**How films with (100) faces that contain tungsten compare: density of states near the Fermi level, mean nearest-neighbour distance, surface energy and work function**

Here are 8 films with (100) faces that contain tungsten with their density of states near the Fermi level, mean nearest-neighbour distance, surface energy and work function. None of these numbers were measured. They come from r2SCAN calculations run in VASP.

```
crystal,crystal structure,film,DOS within 0.2 eV of the Fermi level (states/eV per atom),mean nearest-neighbour distance (Å),surface energy (J/m²),work function (eV)
RuWO4(100),Cmmm,6.8 Å,0.7,1.8957,1.426,5.847
IrW(100),Pmma,13.3 Å,0.6,2.6601,2.809,4.997
RhW(100),Pmma,8.8 Å,0.8,2.6092,2.583,4.852
WGe2(100),I4/mmm,8.3 Å,0.5,2.6301,2.040,4.849
TiW3(100),C2/m,13.4 Å,0.8,2.6884,3.173,4.786
Ta3WN4(100),Imm2,7.3 Å,0.5,2.1283,2.942,4.690
WMo5(100),C2/m,7.7 Å,0.9,2.5831,3.269,4.192
TaW(100),Cmmm,8.0 Å,1.0,2.6768,3.619,3.970
```

At the top for work function stands RuWO4(100), with 5.847 eV. At the bottom stands TaW(100), with 3.970 eV. The surface energy and the work function tend to move in opposite directions. Where the surface energy is higher, the work function is usually smaller. IrW(100) and WGe2(100) go against the trend. The surface energy is 2.809 J/m² for IrW(100) and 2.040 J/m² for WGe2(100). But the work function is 4.997 eV for IrW(100) and 4.849 eV for WGe2(100), so it is larger for IrW(100).